The table that follows gathers 11 crystals of space group P6_3mc together with their elastic constant C44, Young's modulus and elastic constant C11. The values are not measured but calculated, with Stillinger-Weber as implemented in LAMMPS 22 Jul 2025.

<table>
<tr><th>crystal</th><th>C44 (GPa)</th><th>Young's modulus (GPa)</th><th>C11 (GPa)</th></tr>
<tr><td>Hg3TeSe2</td><td>15.29</td><td>44.39</td><td>69.65</td></tr>
<tr><td>Zn2HgTe3</td><td>15.01</td><td>48.48</td><td>79.13</td></tr>
<tr><td>Zn3HgTe4</td><td>16.79</td><td>51.10</td><td>80.92</td></tr>
<tr><td>Zn2CdTe3</td><td>16.95</td><td>54.31</td><td>84.48</td></tr>
<tr><td>ZnSe</td><td>25.10</td><td>70.91</td><td>100.33</td></tr>
<tr><td>ZnHg3S4</td><td>18.85</td><td>59.21</td><td>101.66</td></tr>
<tr><td>HgS</td><td>21.88</td><td>65.03</td><td>102.75</td></tr>
<tr><td>ZnS</td><td>20.51</td><td>60.94</td><td>110.93</td></tr>
<tr><td>CdS</td><td>39.03</td><td>101.89</td><td>118.75</td></tr>
<tr><td>Zn2HgS3</td><td>21.98</td><td>73.43</td><td>127.99</td></tr>
<tr><td>Zn2CdS3</td><td>27.79</td><td>90.42</td><td>136.05</td></tr>
</table>

Looking down the table, I see that the crystals with a higher elastic constant C44 mostly show a higher Young's modulus too. A counterexample: Hg3TeSe2 (elastic constant C44 15.29 GPa, Young's modulus 44.39 GPa) and Zn2HgTe3 (elastic constant C44 15.01 GPa, Young's modulus 48.48 GPa). The elastic constant C44 of Hg3TeSe2 is higher, yet its Young's modulus is lower. Stepping down the group in ZnS 60.94 GPa, CdS 101.89 GPa, HgS 65.03 GPa does not change the Young's modulus in a uniform direction. The Young's modulus ranges from 44.39 GPa for Hg3TeSe2 to 101.89 GPa for CdS.